### Densities of states near the Fermi level of crystals of two elements: calculated values

In the table that follows, 12 crystals of two elements are listed together with their densities of states near the Fermi level. These values were not measured but calculated, with RPBE in ABINIT. The calculations started from structures that had already been relaxed with PBEsol. No calculation was needed for the mean atomic mass, which was obtained from the formula of each crystal.

```
crystal	structure	DOS within 0.2 eV of the Fermi level (states/eV per atom)	mean atomic mass (u)
SiSn	P3m1	0.161	73
PbH4	Cmcm	0.167	42
HfSe2	fluorite	0.268	112
InAg3	Cu3Au type	0.288	110
Ge5Pb3	P3m1	0.325	123
ZrSi2	Fddd	0.333	49
TaC	zinc blende	0.347	96
SiPb	I-4m2	0.462	118
W2Mo3	Fmmm	0.539	131
TaMo	Cmmm	0.674	138
Ru3W2	I4/mmm	0.892	134
TaNb	Cmmm	1.380	137
```

As a tendency, the density of states near the Fermi level increased along with the mean atomic mass across the table. An exception was found in HfSe2 and ZrSi2. Although the mean atomic mass was higher for HfSe2 (112 u) than for ZrSi2 (49 u), the density of states near the Fermi level of HfSe2 was lower: 0.268 states/eV per atom against 0.333 states/eV per atom. A further exception was Ge5Pb3. Its mean atomic mass (123 u) was higher than that of TaC (96 u), yet its density of states near the Fermi level (0.325 states/eV per atom) was lower than the 0.347 states/eV per atom found for TaC.